Below are minimum direct gap and ionisation energy of 12 films that contain cadmium. All values come from r2SCAN calculations in the unnamed code.

```
crystal               crystal structure                    film  minimum direct gap (eV)  ionisation energy (eV)
CdF2(111)                             –  10 Å, F at the surface                    4.215                    8.48
Cd5SeS4(11-20)                      R3m                   8.5 Å                    2.021                    6.20
ZnCd2Se2S(100)                    I-4m2                   8.4 Å                    1.938                    5.99
Cd6TeS5(100)                         C2                   6.3 Å                    1.899                    5.80
BeCdHgSe3(11-20)                   P3m1                   6.1 Å                    1.802                    5.94
CdO(001)                       P4_2/mnm                   3.6 Å                    1.661                    6.14
Cd3Hg2Se2S3(11-20)                  R3m                   6.4 Å                    1.524                    5.81
Cd4PbS5(010)                       C2/m                   7.8 Å                    1.513                    5.20
Zn2CdHg3Se3S3(10-10)               P31m                  12.4 Å                    1.325                    5.93
MgZnCdP2(11-20)                       –  8 Å, Cd at the surface                    0.688                    4.47
CsCd4As3(11-20)                    R-3m                   9.0 Å                    0.596                    4.08
ZnCd2Hg3Te3S3(010)                   Cm                  19.5 Å                    0.450                    5.44
```

The minimum direct gap ranges from 0.450 eV for ZnCd2Hg3Te3S3(010) to 4.215 eV for CdF2(111). Crystals with a higher ionisation energy mostly have a larger minimum direct gap. An exception: the ionisation energy of CdO(001) is higher than that of Cd6TeS5(100) (6.14 eV against 5.80 eV), whereas its minimum direct gap is smaller (1.661 eV against 1.899 eV). ZnCd2Hg3Te3S3(010) is a further exception: its ionisation energy is higher than that of MgZnCdP2(11-20) (5.44 eV against 4.47 eV), yet its minimum direct gap is smaller (0.450 eV against 0.688 eV).